The table below lists minimum direct gaps for 15 crystals that contain nitrogen, calculated with RPBE in GPAW. Before these calculations, all structures were relaxed with PBE. The mean atomic mass is not a calculated result. It follows directly from the formula.

```json
[
  {"crystal": "Al2GaN3", "structure": "Pm", "mean atomic mass (u)": 28, "minimum direct gap (eV)": 3.07},
  {"crystal": "BC2N", "structure": "P222_1", "mean atomic mass (u)": 12, "minimum direct gap (eV)": 2.14},
  {"crystal": "GaAlN2", "structure": "R3m", "mean atomic mass (u)": 31, "minimum direct gap (eV)": 2.63},
  {"crystal": "Zr3Si3N8", "structure": "R3", "mean atomic mass (u)": 34, "minimum direct gap (eV)": 2.48},
  {"crystal": "Li6I3N", "structure": "I4/m", "mean atomic mass (u)": 44, "minimum direct gap (eV)": 2.72},
  {"crystal": "YGa3N4", "structure": "Pm", "mean atomic mass (u)": 44, "minimum direct gap (eV)": 1.55},
  {"crystal": "ZnSiN2", "structure": "Pna2_1", "mean atomic mass (u)": 30, "minimum direct gap (eV)": 3.50},
  {"crystal": "YScInN3", "structure": "P-3m1", "mean atomic mass (u)": 48, "minimum direct gap (eV)": 1.02},
  {"crystal": "AlB5N6", "structure": "P31m", "mean atomic mass (u)": 14, "minimum direct gap (eV)": 5.23},
  {"crystal": "ScGaN2", "structure": "R3m", "mean atomic mass (u)": 36, "minimum direct gap (eV)": 2.24},
  {"crystal": "Ga3InN4", "structure": "Pm", "mean atomic mass (u)": 48, "minimum direct gap (eV)": 0.91},
  {"crystal": "AlGa5N6", "structure": "P31m", "mean atomic mass (u)": 38, "minimum direct gap (eV)": 2.22},
  {"crystal": "Al2GaBN4", "structure": "Pm", "mean atomic mass (u)": 24, "minimum direct gap (eV)": 3.22},
  {"crystal": "GaInN2", "structure": "R3m", "mean atomic mass (u)": 53, "minimum direct gap (eV)": 0.15},
  {"crystal": "ScGaN2", "structure": "R-3m", "mean atomic mass (u)": 36, "minimum direct gap (eV)": 2.67}
]
```

AlB5N6 has the largest minimum direct gap here, at 5.23 eV, and GaInN2 the smallest, at 0.15 eV. Broadly, a larger minimum direct gap comes with a lower mean atomic mass in this table, although the pattern is not strict.

Li6I3N and BC2N go against this tendency. Li6I3N has the larger minimum direct gap (2.72 eV against 2.14 eV), yet its mean atomic mass is higher (44 u against 12 u). The mean minimum direct gap is 0.69 eV for the 3 crystals that contain indium and 2.81 eV for the rest.